We calculated the density and volume per atom of 10 crystals of three elements with MACE-MPA-0, using MACE. The results are shown in the table below. The mean atomic mass is given for reference. It follows from the formula and is not something the calculations produce.

```
crystal                    mean atomic mass (u)  density (g/cm³)  volume per atom (Å³)
GaIn2Sb3 (Cm)                             110.8            5.426                  33.9
ScNbGe2 (Pmn2_1)                           70.8            6.626                  17.7
Nb2W3Mo2 (C2/m)                           132.7           13.361                  16.5
Al3Pt4Ge (R3)                             116.7           12.983                  14.9
Hf2NbN3 (Immm)                             82.0           11.845                  11.5
AlB2N3 (Cmc2_1)                            15.1            3.406                   7.4
Al2SbP (Ima2)                              51.7            3.470                  24.7
BaBiO3 (cubic perovskite)                  78.9            7.564                  17.3
Fe8Ni3Cu (P-3m1)                           57.2            8.069                  11.8
RbLaS2 (R-3m)                              72.1            3.826                  31.3
```

The crystal with the highest density is Nb2W3Mo2 (13.361 g/cm³), and the one with the lowest density is AlB2N3 (3.406 g/cm³). In this table, a higher mean atomic mass mostly comes with a higher density. We should read this as a tendency, since not every pair of crystals follows it.

One exception is given by GaIn2Sb3 and Fe8Ni3Cu, with values of mean atomic mass of 110.8 u and 57.2 u and values of density of 5.426 g/cm³ and 8.069 g/cm³. Here the crystal with the higher mean atomic mass, GaIn2Sb3, has the lower density. Let us look at the reason GaIn2Sb3 is less dense than Fe8Ni3Cu. Its atoms are heavier on average, which on its own would raise the density. However, they also take up more room (33.9 Å³ against 11.8 Å³ per atom), and because density is mean atomic mass over volume per atom, the larger volume outweighs the extra mass. We can split the table into two groups. The 3 crystals that contain niobium have an average density of 10.611 g/cm³, and the other crystals average 6.392 g/cm³.